# Point defects in crystals that contain silicon and their calculated defect formation energy and maximum shift of a host atom

Calculations with PBEsol in VASP 6.6.1 yielded the defect formation energy and maximum shift of a host atom of 12 point defects in crystals that contain silicon, which are listed below.

| crystal | crystal structure | defect | defect formation energy (eV) | max. shift of a host atom (Å) |
|---|---|---|---|---|
| VCoSi | I-4m2 | V vacancy, −1% biaxial strain in the (001) plane, cell of 23 atoms | 4.2 | 0.1 |
| SiC | P6_3mc | C vacancy (site 1 of 3), cell of 47 atoms | 3.4 | 0.1 |
| Zr4Co7Si6 | Im-3m | Si-on-Co antisite (6-fold site), cell of 34 atoms | 2.9 | 0.1 |
| CoNiSi4 | P4/mmm | Si-on-Co antisite, −1% biaxial strain in the (001) plane, cell of 24 atoms | 3.9 | 0.1 |
| SiPbC2 | P3m1 | Pb vacancy (site 2 of 3), cell of 35 atoms | 3.8 | 0.2 |
| Si | R-3m | Si interstitial, +1% biaxial strain in the (111) plane, cell of 33 atoms | 3.2 | 0.2 |
| TiWSi4 | F222 | Si vacancy (next to 9 Si, 3 Ti and 2 W), cell of 35 atoms | 1.7 | 0.2 |
| Si2GeC | R3m | C-on-Si antisite (next to 1 C), cell of 28 atoms | 0.0 | 0.3 |
| Si5Ge6Sn | Cm | Si vacancy (site 2 of 5), cell of 35 atoms | 2.6 | 0.3 |
| SiPb6O8 | P6_3mc | Cu interstitial, cell of 31 atoms | 1.6 | 0.5 |
| Si4Ge3Sn2C3 | P3m1 | C vacancy (site 2 of 3), cell of 35 atoms | −0.1 | 0.8 |
| SiPb3C2 | – | Si vacancy, sheet, cell of 23 atoms | 2.2 | 2.1 |

The highest defect formation energy in the table is that of the V vacancy in VCoSi, at 4.2 eV, whereas the C vacancy in Si4Ge3Sn2C3, at −0.1 eV, has the lowest. Crystals with a larger maximum shift of a host atom tend to have a lower defect formation energy.

An exception is the Pb vacancy in SiPbC2: its maximum shift of a host atom (0.2 Å) is larger than that of the Si-on-Co antisite in Zr4Co7Si6 (0.1 Å), yet its defect formation energy (3.8 eV) is higher than that of the Si-on-Co antisite in Zr4Co7Si6 (2.9 eV). The 3 crystals that contain germanium have a mean defect formation energy of 0.8 eV, compared with 3.0 eV for the remainder.

Only neutral defects are treated, and their energies are referenced to the pure elements, with which atoms are exchanged.